This table lists work function and density of states near the Fermi level for 7 films that contain arsenic. All values were calculated with PBEsol in GPAW 26.7.0. Geometries were taken from a PBE relaxation done beforehand.

```
crystal             crystal structure                    film  work function (eV)  DOS within 0.2 eV of the Fermi level (states/eV per atom)
Nb3Mn3As4P2(10-10)                  –   9 Å, P at the surface                4.79                                                      0.752
Ga2Co3NiAs2(001)                    –  9 Å, Ni at the surface                4.67                                                      0.737
BaCr2As2(101)                  I4/mmm                  11.8 Å                4.02                                                      0.707
LiCdFe2As2(100)                     –  8 Å, Cd at the surface                4.47                                                      0.693
KFe2As2(101)                   I4/mmm                   3.6 Å                4.26                                                      0.655
ScAlAs2(11-20)                   R-3m                   5.7 Å                4.17                                                      0.514
Y2GaSn2As(010)                   Amm2                   8.8 Å                3.81                                                      0.451
```

The work function ranges from 3.81 eV for Y2GaSn2As(010) to 4.79 eV for Nb3Mn3As4P2(10-10). Where the work function is larger, the density of states near the Fermi level is usually higher too. KFe2As2(101) and BaCr2As2(101) run against this tendency. The work function of KFe2As2(101) is larger, at 4.26 eV against 4.02 eV. Yet its density of states near the Fermi level is lower, at 0.655 states/eV per atom against 0.707 states/eV per atom.